### The basal-plane Drude plasma energy and mean nearest-neighbour distance of crystals of space group P4/mmm that contain silver from calculation

The calculations used r2SCAN as implemented in the unnamed code. They were carried out for 10 crystals of space group P4/mmm that contain silver. The table gives the resulting basal-plane Drude plasma energy and mean nearest-neighbour distance.

| crystal | basal-plane Drude plasma energy (eV) | mean nearest-neighbour distance (Å) |
|---|---|---|
| Cu5Ag | 8.8 | 2.526 |
| Zn2CuAg | 9.3 | 2.580 |
| Cu2AgIr | 6.4 | 2.603 |
| AgRu3 | 7.7 | 2.653 |
| In4NiAg | 7.3 | 2.708 |
| Al5Ag | 10.5 | 2.821 |
| AgAu2Sn | 7.0 | 2.848 |
| AgAu | 8.9 | 2.876 |
| InAg2Ge | 8.4 | 2.970 |
| In5Ag | 9.6 | 3.141 |

The highest basal-plane Drude plasma energy in the table belongs to Al5Ag, with 10.5 eV. The lowest belongs to Cu2AgIr, with 6.4 eV. In this table, the basal-plane Drude plasma energy does not follow the mean nearest-neighbour distance in any clear way.